What follows is a table of 17 crystals that contain aluminium with their effective hole mass and effective electron mass. None of the values is measured. All were calculated at the RPBE level using GPAW. The geometry of each crystal comes from an earlier relaxation with PBEsol.

```
crystal              hole mass (mₑ)  electron mass (mₑ)
AlGaIn2O6 (P-6m2)               1.8               0.244
YAlN2 (C2)                      0.5               0.679
NbAlSi2O8 (I-4m2)               1.9               1.520
Al5Ga2InSb2As6 (Pm)             0.3               0.082
ScAl2GaO6 (R3)                  1.7               0.469
Sc2AlGaO6 (P-6m2)               1.2               0.567
AlGa3In2N6 (P31m)               0.4               0.148
Al3InSb2As2 (Pm)                0.2               0.138
InAlN2 (P3m1)                   0.4               0.148
InAlSb2 (P3m1)                  0.1               0.055
AlGa2P2N (Imm2)                 0.2               0.132
AlGa2N3 (P6_3mc)                0.6               0.218
Al3GaIn4P8 (P3m1)               0.3               0.203
ScAlBi2O6 (P-6m2)               1.5               0.312
AlInO3 (R3c)                    2.7               0.294
Al6Sb5As (Pm)                   0.2               0.149
Sc3AlIn2N6 (Cm)                 0.8               0.316
```

There is a tendency here: where the effective hole mass is larger, the effective electron mass is mostly larger as well. One exception is AlGaIn2O6 compared with YAlN2. Although the effective hole mass of AlGaIn2O6 is larger, at 1.8 mₑ against 0.5 mₑ, its effective electron mass of 0.244 mₑ is smaller than the 0.679 mₑ of YAlN2.